We calculated the transverse speed of sound and Young's modulus of 10 crystals that contain scandium with MACE-MPA-0, using MACE, and list them in the following table.

| crystal | structure | transverse speed of sound (km/s) | Young's modulus (GPa) |
|---|---|---|---|
| ScN | rock salt | 6.20 | 381.80 |
| Sc3Al2InN6 | C2/m | 5.04 | 317.50 |
| YSc2Al2N5 | R3m | 5.16 | 306.08 |
| LuScAlInO6 | R3 | 3.49 | 204.47 |
| Sc2N | I4_1/amd | 4.65 | 191.47 |
| Sc2Al3InN6 | P1 | 3.97 | 167.27 |
| LaSc2AlO6 | R32 | 3.35 | 137.15 |
| ScCoPd | Imma | 2.43 | 117.20 |
| La2YScO6 | Pm | 2.69 | 93.49 |
| La6LuSc | Pmm2 | 1.43 | 34.27 |

The highest Young's modulus in the table belongs to ScN (381.80 GPa), the lowest Young's modulus to La6LuSc (34.27 GPa). Crystals with a higher transverse speed of sound tend to have a higher Young's modulus as well. The trend does not hold for YSc2Al2N5 and Sc3Al2InN6, among others: YSc2Al2N5 has the higher transverse speed of sound of the two (5.16 km/s against 5.04 km/s) but a lower Young's modulus (306.08 GPa against 317.50 GPa). For the 5 crystals that contain nitrogen, the mean Young's modulus comes to 272.82 GPa. The other crystals average 117.32 GPa.